Density and volume per atom for a set of crystals of space group I4_1/a that contain oxygen

Calculations with PET-MAD-S 1.6+D3(BJ) in UPET provide the density and volume per atom of the 8 crystals of space group I4_1/a that contain oxygen shown in the table below. Of the quantities listed, only the mean atomic mass is independent of the calculations, since it is fixed by the formula.

\begin{tabular}{lrrr}
\hline
crystal & mean atomic mass (u) & density (g/cm³) & volume per atom (Å³) \\
\hline
BiAsO4 & 57.98 & 7.7 & 12.5 \\
ZrTiO4 & 33.85 & 5.3 & 10.6 \\
NbO2 & 41.63 & 6.0 & 11.6 \\
BiVO4 & 53.99 & 7.1 & 12.5 \\
ZrHfO4 & 55.62 & 8.3 & 11.1 \\
ZrSiO4 & 30.55 & 5.2 & 9.8 \\
LaNbO4 & 49.30 & 5.9 & 14.0 \\
ZrGeO4 & 37.98 & 6.1 & 10.4 \\
\hline
\end{tabular}

At the extremes of the table are ZrHfO4, whose density of 8.3 g/cm³ is the highest density listed, and ZrSiO4, whose density of 5.2 g/cm³ is the lowest density. In general, the density increases with the mean atomic mass, although the correspondence is not strict. LaNbO4 departs from this trend. Its mean atomic mass is higher than that of ZrGeO4 (49.30 u against 37.98 u), yet its density is lower (5.9 g/cm³ against 6.1 g/cm³). Density is the mean atomic mass divided by the volume per atom. For LaNbO4, the volume per atom is 14.0 Å³, against 10.4 Å³ for ZrGeO4, and this larger volume more than offsets its heavier atoms. That is why LaNbO4 is the less dense crystal.